## Calculated effective electron mass and formation energy of crystals that contain yttrium

For 10 crystals that contain yttrium, the effective electron mass and formation energy were calculated with LDA, using CP2K, and are collected in the table.

<table>
<tr><th>crystal</th><th>structure</th><th>electron mass (mₑ)</th><th>formation energy (eV/atom)</th></tr>
<tr><td>YMgGaSnN4</td><td>Pm</td><td>0.2</td><td>−0.88</td></tr>
<tr><td>YGaO3</td><td>R-3c</td><td>0.6</td><td>−3.00</td></tr>
<tr><td>Y2ScInN4</td><td>C2/m</td><td>0.4</td><td>−1.65</td></tr>
<tr><td>YAlGa2As4</td><td>Pm</td><td>0.1</td><td>−0.43</td></tr>
<tr><td>YAlN2</td><td>P-6m2</td><td>0.2</td><td>−1.44</td></tr>
<tr><td>Y2InN3</td><td>P-3m1</td><td>0.4</td><td>−1.46</td></tr>
<tr><td>YSc2In2N5</td><td>Imm2</td><td>0.3</td><td>−1.35</td></tr>
<tr><td>Y2VPO8</td><td>I-4m2</td><td>1.6</td><td>−3.34</td></tr>
<tr><td>YBiSe2S</td><td>R3m</td><td>0.2</td><td>−1.20</td></tr>
<tr><td>LaYV2O8</td><td>I-4</td><td>1.8</td><td>−3.29</td></tr>
</table>

The largest effective electron mass in the table is found for LaYV2O8 (1.8 mₑ), the smallest for YAlGa2As4 (0.1 mₑ). Crystals with a larger effective electron mass mostly have a lower formation energy. Not all crystals follow this pattern. For YSc2In2N5, the effective electron mass is 0.3 mₑ and thus larger than the 0.2 mₑ of YAlN2, while the formation energy of YSc2In2N5 (−1.35 eV/atom) is higher than that of YAlN2 (−1.44 eV/atom). The mean effective electron mass is 1.3 mₑ for the 3 crystals that contain oxygen and 0.3 mₑ for all others.

Some of these crystals exist only on paper, and whether all of them can be made is not shown by calculations of this kind.